Data brief: Poisson's ratio and elastic constant C12 of crystals of space group P3m1 that contain sulfur

Below are Poisson's ratio and elastic constant C12 of 8 crystals of space group P3m1 that contain sulfur. None of the values is measured. They were computed in MACE with MACE-MPA-0. The mean atomic mass is not a calculated result. It follows from the formula.

```
crystal     Poisson's ratio  C12 (GPa)  mean atomic mass (u)
Hg3TeSeS              0.343      29.02                140.07
Hg6TeSe3S2            0.352      33.63                136.01
Cd3TeSeS              0.346      28.99                 95.98
ZnHg2S3               0.348      37.66                 93.79
Zn2HgSeS2             0.332      33.46                 79.07
Zn3TeSeS              0.308      34.59                 72.46
Zn4TeSe2S             0.314      41.07                 72.39
Zn6TeSe3S2            0.311      43.37                 68.41
```

For Poisson's ratio, Hg6TeSe3S2 leads with 0.352. Zn3TeSeS comes last with 0.308. The trend is positive. A higher mean atomic mass usually comes with a higher Poisson's ratio. Hg3TeSeS and ZnHg2S3 form an exception. Hg3TeSeS has a higher mean atomic mass (140.07 u against 93.79 u). Its Poisson's ratio is lower all the same (0.343 against 0.348). A mean Poisson's ratio of 0.323 holds for the 5 crystals that contain zinc. The remaining ones average 0.347.